## Computed effective hole mass, density, volume per atom and formation energy for crystals of space group Cm

The effective hole mass, density, volume per atom and formation energy of 8 crystals of space group Cm were computed with PBEsol. VASP 6.6.1 was used for all runs, and the table shows the results.

```
crystal       hole mass (mₑ)  density (g/cm³)  volume per atom (Å³)  formation energy (eV/atom)
LaP3O8                  1.77              4.1                  12.2                     -2.2391
Sc2AlN3                 0.42              3.6                  12.2                     -1.6736
YSc2In2N5               0.52              6.4                  12.4                     -1.1183
Si2Ge                   0.17              3.4                  20.8                      0.0086
BaAg2GeSeS3             0.47              5.3                  23.5                     -0.7714
Al4BSb3As2              0.19              4.3                  24.3                     -0.0634
ZnCd9Hg2S12             0.27              5.3                  24.4                     -0.5565
Mn2BiSbSe4I2            0.98              6.4                  26.1                     -0.3976
```

- At the top of the range in effective hole mass is LaP3O8, with 1.77 mₑ. At the bottom is Si2Ge, with 0.17 mₑ.
- As a tendency, the effective hole mass is smaller in crystals whose formation energy is higher.
- An exception to the trend: Mn2BiSbSe4I2 has a higher formation energy than Sc2AlN3 (-0.3976 eV/atom against -1.6736 eV/atom), but a larger effective hole mass (0.98 mₑ against 0.42 mₑ).